**Minimum direct gap and mean nearest-neighbour distance of films with (110) faces**

For 11 films with (110) faces, the minimum direct gap and mean nearest-neighbour distance were calculated with PBE using SIESTA 5.4.2, and the results are collected in the table below.

| crystal | crystal structure | film | minimum direct gap (eV) | mean nearest-neighbour distance (Å) |
|---|---|---|---|---|
| Cs2SiF6(110) | Fm-3m | 6.3 Å | 6.98 | 2.023 |
| NaBr(110) | rock salt | 4.3 Å | 4.22 | 2.819 |
| BaTe(110) | rock salt | 4.9 Å | 3.03 | 3.327 |
| BN(110) | zinc blende | 11.5 Å | 2.89 | 1.542 |
| ZnS(110) | – | 10 Å, S at the surface | 2.55 | 2.319 |
| Na2Se(110) | – | 10 Å, Na at the surface | 2.21 | 2.898 |
| Mg2CdO3(110) | I4/mmm | 4.4 Å | 2.05 | 2.143 |
| GaCuSe2(110) | I-42d | 4.0 Å | 1.92 | 2.400 |
| AlP(110) | zinc blende | 7.8 Å | 1.79 | 2.362 |
| InBi(110) | zinc blende | 4.8 Å | 1.14 | 2.944 |
| Ga2BiSb(110) | I-42d | 8.9 Å | 0.47 | 2.729 |

BaTe(110) has the largest mean nearest-neighbour distance in the table, at 3.327 Å, whereas the smallest mean nearest-neighbour distance belongs to BN(110), at 1.542 Å. Knowing the minimum direct gap of a crystal in this table tells us little about its mean nearest-neighbour distance.